**Data brief: energy above the bulk and band gap of sheets that contain bromine**

Each row is one of 6 sheets that contain bromine. The columns give energy above the bulk and band gap. Every value was calculated with LDA, using CP2K.

| crystal | form | energy above the bulk (J/m²) | band gap (eV) |
|---|---|---|---|
| CrGaS2Br2 | 2 layers | 0.16 | 0.3 |
| ZnCdBr2Cl2 | 2 layers | 0.13 | 3.2 |
| Hg2PBr | 3 layers | 0.25 | 0.0 |
| CdBr2 | 2 layers | 0.13 | 3.0 |
| ZrBrN | 3 layers | 0.15 | 1.7 |
| LaBr2 | 4 layers | 0.15 | 0.0 |

The energy above the bulk and the band gap tend to move in opposite directions. Crystals with a higher energy above the bulk mostly have a smaller band gap. CrGaS2Br2 and LaBr2 form an exception. CrGaS2Br2 has a higher energy above the bulk (0.16 J/m² against 0.15 J/m²). Its band gap is larger all the same (0.3 eV against 0.0 eV).